For each of 12 films with (10-10) faces that contain palladium, the table gives the mean nearest-neighbour distance and surface energy as calculated with PET-OMat-S in UPET.

| crystal | crystal structure | film | mean nearest-neighbour distance (Å) | surface energy (J/m²) |
|---|---|---|---|---|
| PdTe(10-10) | NiAs type | 10.8 Å | 2.77 | 0.38 |
| AuPdSn2(10-10) | P-3m1 | 10.8 Å | 2.75 | 0.55 |
| NiPdBi2(10-10) | P-3m1 | 11.0 Å | 2.69 | 0.66 |
| Pd(10-10) | hcp | 11.8 Å | 2.73 | 1.28 |
| Pd6Si2Ge(10-10) | P-62m | 11.3 Å | 2.43 | 1.33 |
| NiPd5(10-10) | P-3m1 | 9.6 Å | 2.63 | 1.50 |
| TiPdGe(10-10) | P-62m | 3.8 Å | 2.57 | 1.52 |
| FePd(10-10) | NiAs type | 4.6 Å | 2.54 | 1.52 |
| NiPd(10-10) | R-3m | 6.1 Å | 2.50 | 1.66 |
| NiPdSi(10-10) | P-62m | 21.2 Å | 2.36 | 1.67 |
| Fe3Co3NiPd2(10-10) | P31m | 11.5 Å | 2.46 | 1.90 |
| Co2Pd(10-10) | P6_3/mmc | 3.6 Å | 2.42 | 1.91 |

Where the mean nearest-neighbour distance is larger, the surface energy is mostly lower. TiPdGe(10-10) and Pd6Si2Ge(10-10) run against this: TiPdGe(10-10) has the larger mean nearest-neighbour distance (2.57 Å against 2.43 Å), yet its surface energy is higher, 1.52 J/m² against 1.33 J/m². The mean nearest-neighbour distance of PdTe(10-10) is the largest in the table, at 2.77 Å, and that of NiPdSi(10-10) the smallest, at 2.36 Å.